## Lattice parameter a, band gap on the k-point mesh and lattice parameter b for crystals of space group Imma that contain fluorine

We calculated the lattice parameter a, band gap on the k-point mesh and lattice parameter b of 16 crystals of space group Imma that contain fluorine with PBE+U, using VASP. The values are collected below. Gaps under 0.1 eV are given as zero.

```
crystal    a (Å)  gap on the k-point mesh (eV)   b (Å)
RbCrAgF6   7.503                           0.0   7.591
Ta2Fe2O6F  7.137                           0.0   7.213
MnInCu2F7  7.991                           0.3  11.039
KFePdF5    6.358                           0.5   7.442
NaFe2AgF7  7.320                           1.4  10.793
ZnCrAg2F7  7.436                           1.7  10.588
CsMgVF6    7.361                           2.4   7.566
Na2VNiF7   7.337                           2.5  10.442
K2MnCrF7   7.753                           2.8  10.917
MnGaTl2F7  7.903                           3.2  10.964
CsScCoF6   7.513                           3.4   7.725
AlTl2NiF7  7.672                           3.4  10.511
K2AlCoF7   7.521                           3.6  10.508
RbCrNiF6   7.291                           3.8   7.383
CsScMnF6   7.700                           4.0   7.833
K2GaNiF7   7.577                           5.1  10.604
```

Sorting by lattice parameter b roughly sorts by lattice parameter a too: a larger lattice parameter b mostly goes with a larger lattice parameter a. An exception appears with NaFe2AgF7, whose lattice parameter b of 10.793 Å exceeds that of CsScMnF6 (7.833 Å). Its lattice parameter a, 7.320 Å, is nevertheless smaller than that of CsScMnF6, 7.700 Å. Crystals that contain caesium (3 of them) average 7.708 Å in lattice parameter b, compared with 9.692 Å for the remaining entries. The lattice parameter b is largest for MnInCu2F7 and smallest for Ta2Fe2O6F, with values of 11.039 Å and 7.213 Å.